### Worked example: distance to the site's neighbours and substitution energy of lead-doped crystals that contain tellurium

In this example, 10 lead-doped crystals that contain tellurium are compared. Their distance to the site's neighbours and substitution energy were calculated with MACE-MPA-0, using MACE.

| crystal | crystal structure | defect | mean distance to neighbours (Å) | substitution energy (eV) |
|---|---|---|---|---|
| GeSb2Te3Se | – | Pb-doped, sheet, cell of 28 atoms | 3.1857 | −0.387 |
| Bi2Sb2Te4SeS | – | Pb-doped, sheet, cell of 20 atoms | 3.1997 | −0.291 |
| BiSbTe3 | – | Pb-doped, sheet, cell of 20 atoms | 3.2361 | −0.059 |
| AlCuTe2 | R-3m | Pb-doped, cell of 28 atoms | 3.0872 | −0.003 |
| InTe | I4/mcm | Pb-doped, cell of 32 atoms | 3.0901 | 0.553 |
| Mg2InAgTe4 | I-42m | Pb-doped, cell of 40 atoms | 3.1032 | 0.669 |
| GaInTe2 | – | Pb-doped, sheet, cell of 36 atoms | 2.9605 | 0.784 |
| ZnGa2Te4 | I-4 | Pb-doped, cell of 35 atoms | 3.0153 | 0.922 |
| Sc2Ge2Te4Se | Cm | Pb-doped, cell of 36 atoms | 3.1577 | 2.160 |
| Sc6TeO12 | R-3 | Pb-doped, cell of 38 atoms | 2.2461 | 7.195 |

The smallest distance to the site's neighbours in this set, 2.2461 Å, belongs to Pb-doped Sc6TeO12, and the largest distance to the site's neighbours, 3.2361 Å, belongs to Pb-doped BiSbTe3. When the crystals are compared in pairs, the one with the larger distance to the site's neighbours usually has the lower substitution energy. Not all crystals follow the trend, as Pb-doped Sc2Ge2Te4Se and Pb-doped AlCuTe2 show. The distance to the site's neighbours is larger for Pb-doped Sc2Ge2Te4Se (3.1577 Å versus 3.0872 Å), but the substitution energy of Pb-doped Sc2Ge2Te4Se, 2.160 eV, is higher than that of Pb-doped AlCuTe2, −0.003 eV. A second case of this kind is given by Pb-doped BiSbTe3 and Pb-doped GeSb2Te3Se. The distance to the site's neighbours is 3.2361 Å for Pb-doped BiSbTe3 and 3.1857 Å for Pb-doped GeSb2Te3Se, so it is larger for Pb-doped BiSbTe3. The substitution energy, however, is −0.059 eV for Pb-doped BiSbTe3 and −0.387 eV for Pb-doped GeSb2Te3Se, which means that it is higher for Pb-doped BiSbTe3. The table can be split into the 3 crystals that contain antimony and the rest. The mean distance to the site's neighbours is 3.2072 Å for the first group and 2.9514 Å for the second.

The defects are neutral, and their energies are given for atoms exchanged with the pure elements.